### Computed volume per atom, Young's modulus and longitudinal speed of sound for crystals that contain tantalum

The table below lists the volume per atom, Young's modulus and longitudinal speed of sound of 9 crystals that contain tantalum, as calculated with PET-MAD-S 1.6 in UPET.

\begin{tabular}{lrrrr}
\hline
crystal & structure & volume per atom (Å³) & Young's modulus (GPa) & longitudinal speed of sound (km/s) \\
\hline
TaCu3As2I2 & Cmm2 & 25.38 & 45.4 & 2.9 \\
TiTaSi2 & Pmmm & 15.03 & 185.6 & 5.6 \\
TaNbAsP & Pc & 16.66 & 246.1 & 5.6 \\
Hf2TaC3 & P-3m1 & 11.98 & 396.2 & 5.8 \\
ZrTa5C6 & C2/m & 11.40 & 367.2 & 5.8 \\
Ta2Nb2P3N & C2 & 14.65 & 319.5 & 6.4 \\
TaMo3N4 & P2/m & 10.21 & 413.4 & 6.9 \\
TaVAl6 & P4/mmm & 15.02 & 246.9 & 7.0 \\
TiTaNb2C4 & P2/m & 10.95 & 402.0 & 7.2 \\
\hline
\end{tabular}

Among all entries, the volume per atom is largest for TaCu3As2I2, with 25.38 Å³, and smallest for TaMo3N4, with 10.21 Å³. Where the Young's modulus is higher, the volume per atom is usually smaller. The comparison of TaNbAsP with TiTaSi2 runs against this tendency. Although the Young's modulus of TaNbAsP is higher, at 246.1 GPa compared with 185.6 GPa, its volume per atom of 16.66 Å³ is larger than the 15.03 Å³ of TiTaSi2.